**Computed density of states near the Fermi level and maximum atomic spin moment for point defects in crystals that contain cobalt**

For 9 point defects in crystals that contain cobalt, the table gives the density of states near the Fermi level and maximum atomic spin moment as obtained from rSCAN calculations carried out with VASP. These calculations start from structures relaxed with PBEsol, not with the method used for the properties themselves.

| crystal | crystal structure | defect | DOS within 0.4 eV of the Fermi level (states/eV per atom) | max. spin moment of an atom (μB) |
|---|---|---|---|---|
| CoS2 | Pa-3 | P-doped, cell of 24 atoms | 0.325 | 1.1 |
| CoRu2Sn | Heusler | Sn-on-Co antisite, cell of 32 atoms | 0.934 | 2.2 |
| CoCuPt | P3m1 | 25% Ru | 0.720 | 2.0 |
| Ti2MnCo | Heusler | W-doped, cell of 32 atoms | 0.467 | 1.0 |
| Co4SiGe | Pmc2_1 | 12.5% Fe | 0.662 | 2.2 |
| TiCo2 | cubic Laves | Mo-doped, cell of 24 atoms | 1.044 | 1.4 |
| Al2Co | CdI2 type | Al-on-Co antisite, cell of 27 atoms | 0.502 | 0.8 |
| MgCoO2 | R-3m | 25% Bi | 0.289 | 2.5 |
| FeCo2Ni | P4/mmm | 25% Cu | 0.785 | 2.9 |

The largest maximum atomic spin moment in the table belongs to FeCo2Ni with 25% Cu (2.9 μB), the smallest to the Al-on-Co antisite in Al2Co (0.8 μB). Between the maximum atomic spin moment and the density of states near the Fermi level there is no clear relation in this table.